## Crystals of space group P2/m: calculated lattice parameter b and minimum direct gap

We calculated the lattice parameter b and minimum direct gap of 10 crystals of space group P2/m at the r2SCAN+D3(BJ) level with GPAW. The values are listed in the table below.

| crystal | b (Å) | minimum direct gap (eV) |
|---|---|---|
| PtSnTe2S2 | 3.85 | 0.5 |
| Ga4TeSe3 | 3.84 | 1.1 |
| Sn2Se3S | 3.78 | 1.2 |
| PtSnSe4 | 3.78 | 0.9 |
| GeSn3Se8 | 3.77 | 0.6 |
| PtSnSe2S2 | 3.70 | 1.4 |
| HfSeS | 3.69 | 1.1 |
| HfSnS4 | 3.63 | 1.1 |
| AlCdS2Cl | 3.44 | 2.1 |
| Mo2Se3S | 3.27 | 1.4 |

The minimum direct gap ranges from 0.5 eV for PtSnTe2S2 to 2.1 eV for AlCdS2Cl. Crystals with a larger lattice parameter b generally have a smaller minimum direct gap, although the trend is not without exceptions. Ga4TeSe3 and GeSn3Se8 provide a counterexample. The lattice parameter b of Ga4TeSe3 is larger (3.84 Å against 3.77 Å), but the minimum direct gap of Ga4TeSe3 is larger (1.1 eV against 0.6 eV). Averaged over the 6 crystals that contain tin, the minimum direct gap is 0.9 eV. For the other crystals the average is 1.4 eV.